# Computed Young's modulus, density, Poisson's ratio and longitudinal speed of sound of crystals that contain niobium

The table lists Young's modulus, density, Poisson's ratio and longitudinal speed of sound for 20 crystals that contain niobium. I calculated every value with PBEsol, running VASP. One caveat: calculations like these can't show that every crystal here can be made, and some exist only on paper.

| crystal | Young's modulus (GPa) | density (g/cm³) | Poisson's ratio | longitudinal speed of sound (km/s) |
|---|---|---|---|---|
| NbMnO4 (Cmmm) | 194.4 | 5.3 | 0.274 | 6.810 |
| NbPdSi (Pnma) | 240.8 | 8.5 | 0.313 | 6.292 |
| Sr2ScNbO6 (Amm2) | 178.1 | 5.1 | 0.288 | 6.733 |
| NbNiSi (half-Heusler) | 204.4 | 6.7 | 0.323 | 6.612 |
| NbAg3Te3S (R3m) | 34.9 | 5.8 | 0.281 | 2.765 |
| Sr2NbAlO6 (Fm-3m) | 280.4 | 5.5 | 0.241 | 7.732 |
| NbSiC2 (P-4m2) | 127.2 | 4.9 | 0.393 | 7.248 |
| TaNbRu6 (P4/mmm) | 380.0 | 12.8 | 0.290 | 6.245 |
| Nb6SiPb (Pm-3) | 200.6 | 9.4 | 0.317 | 5.492 |
| TaNbP2 (Pc) | 309.3 | 9.0 | 0.257 | 6.465 |
| NbAlO4 (I-4m2) | 179.7 | 4.5 | 0.338 | 7.845 |
| Nb2Cd2O7 (Fd-3m) | 206.6 | 6.2 | 0.283 | 6.539 |
| Nb2VCN2 (P-6m2) | 486.5 | 7.6 | 0.245 | 8.743 |
| TaNbO4 (Pmmm) | 272.7 | 8.0 | 0.327 | 7.059 |
| Nb6IrSn (Pm-3) | 224.9 | 10.4 | 0.317 | 5.537 |
| NbAlPtRu (P4mm) | 237.0 | 11.8 | 0.327 | 5.434 |
| NbRuMo2 (P4/mmm) | 252.8 | 10.4 | 0.340 | 6.110 |
| ScNbPb2O6 (Amm2) | 128.2 | 7.8 | 0.304 | 4.718 |
| NbNO5 (P4/nmm) | 193.4 | 4.2 | 0.291 | 7.793 |
| KNbO3 (cubic perovskite) | 298.4 | 4.7 | 0.239 | 8.628 |

On the whole, the density falls as the longitudinal speed of sound rises in this table. Compare TaNbP2 with NbAg3Te3S. The longitudinal speed of sound of TaNbP2 is higher (6.465 km/s against 2.765 km/s), and still its density of 9.0 g/cm³ is higher than that of NbAg3Te3S, which is 5.8 g/cm³.

Comparing Nb2VCN2 with Sr2ScNbO6 also breaks the pattern. With 8.743 km/s, Nb2VCN2 has the higher longitudinal speed of sound of the two (against 6.733 km/s for Sr2ScNbO6), while its density of 7.6 g/cm³ is higher than the 5.1 g/cm³ of Sr2ScNbO6. With 6.292 km/s for NbPdSi and 6.245 km/s for TaNbRu6, the longitudinal speed of sound is close, but the density comes out at 8.5 g/cm³ and 12.8 g/cm³ respectively.